**Comparing density of states near the Fermi level and formation energy across crystals of space group P-4m2 that contain antimony**

To get a feel for how such data can be read, we start from a table of 11 crystals of space group P-4m2 that contain antimony. Their density of states near the Fermi level and formation energy were calculated with PBE in GPAW. We should keep in mind that the mean atomic mass is fixed by the formula and is therefore not a calculated result.

| crystal | mean atomic mass (u) | DOS within 0.2 eV of the Fermi level (states/eV per atom) | formation energy (eV/atom) |
|---|---|---|---|
| B2SbN | 39.3 | 0.4 | 0.6644 |
| InAuSb2 | 138.8 | 0.5 | 0.0243 |
| AlSbAs2 | 74.6 | 0.3 | 0.0220 |
| AlIn2AuSb4 | 117.6 | 0.4 | −0.0452 |
| LiInSnSb2 | 96.8 | 0.4 | −0.0500 |
| LiTlSnSb2 | 114.7 | 0.3 | −0.0795 |
| SrCu2Sb2 | 91.6 | 0.4 | −0.0863 |
| LiHgSnSb2 | 114.0 | 0.3 | −0.0925 |
| LiAgSnSb2 | 95.4 | 0.2 | −0.1532 |
| Li4Cu2GeSb | 43.7 | 0.2 | −0.3811 |
| La2CuAgSb4 | 117.0 | 0.3 | −0.7249 |

There is a clear trend between the formation energy and the density of states near the Fermi level. On the whole, the crystals with a higher formation energy also show a higher density of states near the Fermi level. The comparison of AlSbAs2 with SrCu2Sb2 goes against the trend. Although AlSbAs2 has the higher formation energy of the two, 0.0220 eV/atom rather than −0.0863 eV/atom, its density of states near the Fermi level is lower: 0.3 states/eV per atom against 0.4 states/eV per atom. The tendency also fails for LiAgSnSb2 compared with La2CuAgSb4. Here LiAgSnSb2 is the crystal with the higher formation energy (−0.1532 eV/atom versus −0.7249 eV/atom), and still its density of states near the Fermi level is lower, since it comes to 0.2 states/eV per atom, whereas La2CuAgSb4 has 0.3 states/eV per atom.